The table below lists the birefringence and Young's modulus of 7 crystals that contain boron. All values were calculated with PBEsol in Quantum ESPRESSO.

| crystal | birefringence, extraordinary less ordinary index | Young's modulus (GPa) |
|---|---|---|
| BN (wurtzite) | 0.037 | 873.2 |
| GaB3N4 (P-43m) | 0.000 | 570.7 |
| B12AsP (R3m) | 0.022 | 413.7 |
| BP (zinc blende) | 0.000 | 370.6 |
| AlBN2 (P3m1) | 0.007 | 362.5 |
| GaBN2 (P3m1) | 0.086 | 344.8 |
| Ga3BP4 (P-43m) | 0.000 | 159.6 |

- Looking at the Young's modulus column, the largest value is 873.2 GPa for BN and the smallest is 159.6 GPa for Ga3BP4.
- For this set of crystals, the birefringence does not follow the Young's modulus in any obvious way.
- The 3 crystals that contain phosphorus have a mean Young's modulus of 314.6 GPa, compared with 537.8 GPa for the others.